Point defects in crystals that contain tellurium compared by substitution energy, change in volume per atom, maximum gap near the Fermi level and distance to the site's neighbours

The table lists substitution energy, change in volume per atom, maximum gap near the Fermi level and distance to the site's neighbours for 9 point defects in crystals that contain tellurium, all calculated with r2SCAN+rVV10 in VASP.

| crystal | crystal structure | defect | substitution energy (eV) | change in volume (%) | max. gap near the Fermi level (eV) | mean distance to neighbours (Å) |
|---|---|---|---|---|---|---|
| GeBiSbTe4 | R3m | P-doped, cell of 28 atoms | 1.1 | -2.991 | 0.6 | 2.7140 |
| GeSb2Te4 | R3m | Mg-doped, cell of 28 atoms | -1.8 | -2.063 | 0.3 | 2.9696 |
| GeBi2Te4 | R-3m | Sb-doped, cell of 28 atoms | 0.9 | -1.627 | 0.6 | 3.0043 |
| SnPbTe2 | Amm2 | Al-doped, cell of 24 atoms | 0.4 | -0.762 | 0.4 | 2.7998 |
| Sc4GeTe7 | P-3m1 | Sb-doped, cell of 36 atoms | 1.3 | -0.751 | 0.6 | 2.9813 |
| Ge2Sn2Te3Se | Pm | Bi-doped, cell of 32 atoms | 0.8 | -0.529 | 0.3 | 3.2919 |
| W2Te2SeS | P3m1 | Sb-doped, cell of 24 atoms | 1.0 | -0.172 | 0.6 | 2.7734 |
| Mo4Te5Se3 | Pm | Br-doped, cell of 24 atoms | 0.8 | 0.702 | 0.6 | 2.6475 |
| GeSb2Te3S | R3m | Bi-doped, cell of 28 atoms | 0.2 | 2.248 | 0.3 | 2.9887 |

With 1.3 eV, Sb-doped Sc4GeTe7 has the highest substitution energy in the table, while Mg-doped GeSb2Te4 has the lowest, -1.8 eV. On the whole, the crystals with a higher substitution energy are also those with a larger maximum gap near the Fermi level, with some exceptions. Compare Bi-doped Ge2Sn2Te3Se with Al-doped SnPbTe2: Bi-doped Ge2Sn2Te3Se has the higher substitution energy, 0.8 eV against 0.4 eV, and still its maximum gap near the Fermi level (0.3 eV) is smaller than that of Al-doped SnPbTe2 (0.4 eV). On average, the substitution energy is -0.2 eV for the 3 crystals that contain antimony and 0.9 eV for the others.